**Computed surface energy, band gap, mean nearest-neighbour distance and ionisation energy for a set of films with (11-20) faces**

The 6 films with (11-20) faces considered here were each calculated with WC, using SIESTA 5.4.2, and their surface energy, band gap, mean nearest-neighbour distance and ionisation energy are collected in the table.

| crystal | crystal structure | film | surface energy (J/m²) | band gap (eV) | mean nearest-neighbour distance (Å) | ionisation energy (eV) |
|---|---|---|---|---|---|---|
| LaOF(11-20) | R-3m | 6.0 Å | 1.0 | 3.98 | 2.39 | 4.36 |
| Mg2Zn2SeS3(11-20) | P3m1 | 9.8 Å | 0.6 | 2.66 | 2.37 | 5.92 |
| CdZnS2(11-20) | R3m | 8.0 Å | 0.5 | 2.20 | 2.35 | 6.02 |
| In2PN(11-20) | P3m1 | 3.9 Å | 0.5 | 1.73 | 2.18 | 5.40 |
| Si7C(11-20) | P3m1 | 3.6 Å | 0.9 | 0.71 | 2.12 | 5.02 |
| AlInAs2(11-20) | R3m | 6.3 Å | 0.7 | 0.42 | 2.51 | 5.09 |

In the majority of cases, the crystals of higher surface energy are those of lower ionisation energy. Mg2Zn2SeS3(11-20) and In2PN(11-20) go against this tendency. Mg2Zn2SeS3(11-20) has the higher surface energy of the two (0.6 J/m² against 0.5 J/m²). Yet its ionisation energy is higher: 5.92 eV against 5.40 eV. Among the crystals in the table, CdZnS2(11-20) has the highest ionisation energy, at 6.02 eV, and LaOF(11-20) has the lowest ionisation energy, at 4.36 eV.